Mean nearest-neighbour distance and band gap for a set of crystals of three elements

The table below gives mean nearest-neighbour distance and band gap for 9 crystals of three elements, calculated with r2SCAN0 using the unnamed plane-wave code. No calculation went into the mean atomic mass. It is derived from the formula of each crystal.

| crystal | structure | mean atomic mass (u) | mean nearest-neighbour distance (Å) | band gap (eV) |
|---|---|---|---|---|
| MgCdTe2 | Cm | 97.98 | 2.7963 | 3.341 |
| LiAlTe2 | I-42d | 72.28 | 2.6515 | 3.968 |
| AlAgSe2 | P-4m2 | 73.20 | 2.4647 | 2.844 |
| MgCdS2 | Cm | 50.21 | 2.4647 | 4.139 |
| Ca3Nb2O8 | C2/m | 33.39 | 1.9316 | 6.849 |
| Cu4SeO | P-43m | 58.19 | 1.9080 | 3.388 |
| Cu8SeO3 | F-43m | 52.94 | 1.8919 | 3.091 |
| LaVO4 | I4_1/a | 42.31 | 1.8344 | 5.926 |
| HfSiO4 | I4_1/amd | 45.10 | 1.6959 | 8.495 |

The largest mean nearest-neighbour distance here is that of MgCdTe2, 2.7963 Å, and the smallest is that of HfSiO4, 1.6959 Å. As a rule, the mean atomic mass is higher where the mean nearest-neighbour distance is larger. This is a tendency, not a strict law. MgCdS2 and Cu4SeO are an example where the tendency fails: the mean nearest-neighbour distance of MgCdS2 is larger (2.4647 Å against 1.9080 Å), and still its mean atomic mass, 50.21 u, is lower than the 58.19 u found for Cu4SeO.